The table below gives the distance to the site's neighbours and change in volume per atom of 10 point defects in crystals that contain aluminium, as calculated with PBEsol in VASP 6.6.1.

```
crystal   crystal structure                                             defect  mean distance to neighbours (Å)  change in volume (%)
Al2SbP                 Pmm2                         Pb-doped, cell of 24 atoms                            2.763                   3.1
Al2GaSb3               P3m1                                           6.25% Hg                            2.756                   0.4
Al7Cu                  C2/m  14.3% Si, −3.6% biaxial strain in the (001) plane                            2.746                  −1.1
Al2InSb3               P3m1                                             25% Zn                            2.663                  −1.9
Al3Ni2                 R-3m                                           12.5% Cu                            2.623                   0.5
MgAl2C2               P-3m1                                              25% P                            2.398                  13.7
AlGa5P6                  Cm                                             20% Si                            2.276                  −1.6
AlGaO3                   Cm                                           16.7% Pb                            2.148                   5.3
Al5Ga3N8                 Pm                         Mg-doped, cell of 32 atoms                            2.046                   1.4
AlGa2N3                P3m1                                            4.17% C                            1.956                   0.5
```

The change in volume per atom is largest for MgAl2C2 with 25% P (13.7 %) and smallest for Al2InSb3 with 25% Zn (−1.9 %). No clear relation between the change in volume per atom and the distance to the site's neighbours can be seen in this table.